Computed maximum gap near the Fermi level and defect formation energy for point defects in crystals that contain tin

The maximum gap near the Fermi level and defect formation energy of 6 point defects in crystals that contain tin were computed at the PBEsol level with VASP. The table below gives the results.

| crystal | crystal structure | defect | max. gap near the Fermi level (eV) | defect formation energy (eV) |
|---|---|---|---|---|
| HfSn3S8 | R-3m | Sn vacancy, cell of 23 atoms | 0.844 | 2.357 |
| Mg2TiSnO6 | R3 | H interstitial, cell of 41 atoms | 3.022 | 1.349 |
| SnO2 | Pbca | O vacancy (site 2 of 2), cell of 47 atoms | 0.502 | 1.252 |
| Si2GeSnC4 | Pm | C vacancy (next to 1 Ge, 1 Si and 2 Sn), cell of 31 atoms | 0.762 | 0.951 |
| Ge3Sn3N8 | R-3m | Li interstitial, cell of 29 atoms | 0.459 | 0.847 |
| Si5Sn | I-4m2 | Si-on-Sn antisite, cell of 30 atoms | 0.325 | 0.097 |

Of all entries, the H interstitial in Mg2TiSnO6 gave the largest maximum gap near the Fermi level (3.022 eV) and the Si-on-Sn antisite in Si5Sn the smallest (0.325 eV). A higher defect formation energy tended to go with a larger maximum gap near the Fermi level. An exception appeared between the Sn vacancy in HfSn3S8 and the H interstitial in Mg2TiSnO6. The defect formation energy was 2.357 eV for the Sn vacancy in HfSn3S8 and 1.349 eV for the H interstitial in Mg2TiSnO6, but the maximum gap near the Fermi level was 0.844 eV and 3.022 eV, so the maximum gap near the Fermi level of the Sn vacancy in HfSn3S8 was smaller. The defect energies assumed neutral defects and exchange of atoms with the pure elements.